**Point defects in crystals that contain germanium and their change in volume per atom, density of states near the Fermi level and distance to the site's neighbours**

The change in volume per atom, density of states near the Fermi level and distance to the site's neighbours given below for 7 point defects in crystals that contain germanium were obtained from r2SCAN calculations performed with VASP 6.6.1.

```
crystal     crystal structure                      defect  change in volume (%)  DOS within 0.4 eV of the Fermi level (states/eV per atom)  mean distance to neighbours (Å)
Si4GeSn2C5                 Pm  Al-doped, cell of 24 atoms                 -2.77                                                        0.1                            2.128
SiGe5Sn2                 P3m1                       20% P                 -0.82                                                        0.3                            2.534
Ni3PtSiGe                P3m1                    16.7% Pd                 -0.19                                                        0.5                            2.561
TiNbGe2                  Cmmm                      25% Ta                  0.56                                                        0.5                            2.629
Nb5Ge3                 I4/mcm                    8.33% Bi                  2.16                                                        0.4                            2.814
TiWGe2                   Pmm2                    12.5% Ga                 -0.12                                                        0.4                            2.817
Ti2SiGe                  C2/m                    14.3% As                  1.56                                                        0.6                            2.887
```

There is a broad tendency for the density of states near the Fermi level to increase with the distance to the site's neighbours: entries with a larger distance to the site's neighbours mostly show a higher density of states near the Fermi level. Nb5Ge3 with 8.33% Bi and Ni3PtSiGe with 16.7% Pd depart from this trend: Nb5Ge3 with 8.33% Bi has the larger distance to the site's neighbours (2.814 Å against 2.561 Å), yet its density of states near the Fermi level is lower (0.4 states/eV per atom against 0.5 states/eV per atom). A comparison of TiWGe2 with 12.5% Ga with TiNbGe2 with 25% Ta gives a further counter-example. Despite its larger distance to the site's neighbours (2.817 Å, against 2.629 Å for TiNbGe2 with 25% Ta), TiWGe2 with 12.5% Ga shows a density of states near the Fermi level of 0.4 states/eV per atom, which is lower than the value of 0.5 states/eV per atom obtained for TiNbGe2 with 25% Ta. Ti2SiGe with 14.3% As shows the highest density of states near the Fermi level of all entries, 0.6 states/eV per atom. At the other end of the range lies Al-doped Si4GeSn2C5, with 0.1 states/eV per atom. The mean density of states near the Fermi level is 0.5 states/eV per atom for the 3 crystals that contain titanium and 0.3 states/eV per atom for those that do not.